**Crystals of space group P2_1/c: minimum optical phonon frequency and band gap**

For 11 crystals of space group P2_1/c, we calculate the minimum optical phonon frequency and band gap with PBEsol, running the calculations in the unnamed plane-wave code, and collect the results in the table below. We take the mean atomic mass straight from each formula rather than from the calculations.

```json
[
  {"crystal": "Na2Be2O3", "min. optical phonon at Γ (cm⁻¹)": 100, "mean atomic mass (u)": 16.00, "band gap (eV)": 4.3},
  {"crystal": "HfSnO4", "min. optical phonon at Γ (cm⁻¹)": 84, "mean atomic mass (u)": 60.20, "band gap (eV)": 2.6},
  {"crystal": "LiTaO3", "min. optical phonon at Γ (cm⁻¹)": 59, "mean atomic mass (u)": 47.18, "band gap (eV)": 4.0},
  {"crystal": "NbSbO4", "min. optical phonon at Γ (cm⁻¹)": 51, "mean atomic mass (u)": 46.44, "band gap (eV)": 2.1},
  {"crystal": "GeSnO4", "min. optical phonon at Γ (cm⁻¹)": 51, "mean atomic mass (u)": 42.56, "band gap (eV)": 1.0},
  {"crystal": "BeInN", "min. optical phonon at Γ (cm⁻¹)": 49, "mean atomic mass (u)": 45.95, "band gap (eV)": 0.0},
  {"crystal": "ScTaPb2O6", "min. optical phonon at Γ (cm⁻¹)": -25, "mean atomic mass (u)": 73.63, "band gap (eV)": 2.5},
  {"crystal": "GeO2", "min. optical phonon at Γ (cm⁻¹)": -70, "mean atomic mass (u)": 34.88, "band gap (eV)": 3.1},
  {"crystal": "ScAl2InO6", "min. optical phonon at Γ (cm⁻¹)": -92, "mean atomic mass (u)": 30.97, "band gap (eV)": 2.6},
  {"crystal": "TiSnPb2O6", "min. optical phonon at Γ (cm⁻¹)": -167, "mean atomic mass (u)": 67.70, "band gap (eV)": 1.5},
  {"crystal": "CO2", "min. optical phonon at Γ (cm⁻¹)": -210, "mean atomic mass (u)": 14.67, "band gap (eV)": 6.3}
]
```

The minimum optical phonon frequency ranges from -210 cm⁻¹ for CO2 up to 100 cm⁻¹ for Na2Be2O3. This set of crystals reveals no clear connection between the minimum optical phonon frequency and the mean atomic mass. In this table, a negative phonon frequency stands for an imaginary one. An imaginary frequency tells us that the structure is not stable in this form.